Calculations with r2SCAN, run in VASP 6.6.1, gave the mean nearest-neighbour distance and net spin moment per atom of 13 crystals that contain oxygen, which are listed in the table.

| crystal | structure | mean nearest-neighbour distance (Å) | net moment per atom (μB) |
|---|---|---|---|
| Mn2SeSO8 | Amm2 | 1.65 | 0.83 |
| YCrO3 | Pnma | 2.04 | 0.60 |
| SrNiO2 | Cmcm | 2.05 | 0.50 |
| Ca2RuBiO6 | Fm-3m | 2.16 | 0.30 |
| Cr2FeO4 | spinel | 1.98 | 0.29 |
| ZnCuO2 | I-42d | 1.96 | 0.25 |
| Li3PdOs3O8 | R-3m | 2.09 | 0.20 |
| HfVO4 | P2_12_12 | 1.92 | 0.17 |
| In2CuO4 | spinel | 2.07 | 0.14 |
| VW3O8 | Cmmm | 1.95 | 0.09 |
| TiNbSiGeO8 | I-4m2 | 1.75 | 0.08 |
| HfNiO3 | R3c | 2.03 | 0.00 |
| SrFeO2 | P4/mmm | 2.15 | 0.00 |

Within this set, knowing the net spin moment per atom of a crystal said little about its mean nearest-neighbour distance. In this set, the mean nearest-neighbour distance was largest for Ca2RuBiO6, with 2.16 Å, and smallest for Mn2SeSO8, with 1.65 Å.